# Volume per atom, density and formation energy in crystals of space group P-3m1, calculated values

The table holds 6 crystals of space group P-3m1. It lists their volume per atom, density and formation energy. SIESTA 5.4.2 was used to compute these with PBEsol.

| crystal | volume per atom (Å³) | density (g/cm³) | formation energy (eV/atom) |
|---|---|---|---|
| In2Au2Pd | 20.16 | 12.024 | −0.1739 |
| CaHg2Bi2 | 29.15 | 9.790 | −0.3453 |
| NaCu4S4 | 16.37 | 4.568 | −0.4068 |
| Ta5AlC6 | 10.77 | 12.901 | −0.5559 |
| Zr3HfRu2N6 | 11.53 | 8.865 | −1.1267 |
| Sc2AlN3 | 10.27 | 4.284 | −2.0187 |

CaHg2Bi2 has the largest volume per atom in the table, at 29.15 Å³. Sc2AlN3 has the smallest, at 10.27 Å³. Crystals with a larger volume per atom mostly have a higher formation energy as well. This is a tendency, not a strict rule. An exception: CaHg2Bi2 has a volume per atom of 29.15 Å³, above the 20.16 Å³ of In2Au2Pd. Its formation energy, −0.3453 eV/atom, is lower than the −0.1739 eV/atom of In2Au2Pd.